## Calculated formation energy and volume per atom of crystals that contain tin

For each of 8 crystals that contain tin, the formation energy and volume per atom were calculated with optB88-vdW using SIESTA and are given in the table below.

| crystal | structure | formation energy (eV/atom) | volume per atom (Å³) |
|---|---|---|---|
| Sr2NbSnO6 | I4/m | -2.86 | 14.2 |
| In4Au3Sn | P4mm | -0.06 | 23.7 |
| In4Ni3Sn | P4mm | 0.02 | 19.0 |
| Mg4SiGe2SnN8 | P1 | -0.94 | 12.5 |
| Si3Sn | P-4m2 | 0.13 | 24.5 |
| SiSnC2 | R3m | 0.40 | 13.7 |
| HfSnO4 | C2/m | -2.75 | 14.4 |
| GeSn3O8 | Cm | -1.48 | 14.1 |

- Sorting by volume per atom gives no clear ordering of the formation energy.
- Averaged over the 3 crystals that contain oxygen, the volume per atom is 14.2 Å³. Over the remaining crystals it is 18.7 Å³.
- Si3Sn has the largest volume per atom in the table, 24.5 Å³, and Mg4SiGe2SnN8 the smallest, 12.5 Å³.
- With a volume per atom of 14.2 Å³ for Sr2NbSnO6 and 14.1 Å³ for GeSn3O8, the two are almost equal in volume per atom. Their formation energy, at -2.86 eV/atom and -1.48 eV/atom, is not.